### Results for crystals of space group P3m1 that contain phosphorus: band gaps

Calculations with MS2 in GPAW provided the band gaps of 13 crystals of space group P3m1 that contain phosphorus, which are listed in the table below. The geometries had been optimized with PBEsol prior to the calculations reported here. The column with the mean atomic mass is derived from the formula and not from any calculation.

| crystal | mean atomic mass (u) | band gap (eV) |
|---|---|---|
| In3SbP2 | 88 | 0.00 |
| Al2GaSbP2 | 51 | 0.41 |
| GaInSbP | 84 | 0.00 |
| AlGa2InP4 | 51 | 1.38 |
| In2BP3 | 56 | 0.18 |
| ZnSiP2 | 39 | 0.00 |
| InBSbP | 70 | 0.53 |
| Al3SbP2 | 44 | 0.54 |
| Al2BP3 | 26 | 1.38 |
| GaIn2SbP2 | 81 | 0.00 |
| In3SbAsP | 95 | 0.00 |
| AlInSbP | 74 | 0.51 |
| Al2GaP3 | 36 | 1.91 |

For most pairs of crystals, the one with the higher mean atomic mass has the smaller band gap. InBSbP and ZnSiP2 run against this tendency. InBSbP has the higher mean atomic mass of the two (70 u and 39 u), while its band gap is larger (0.53 eV and 0.00 eV).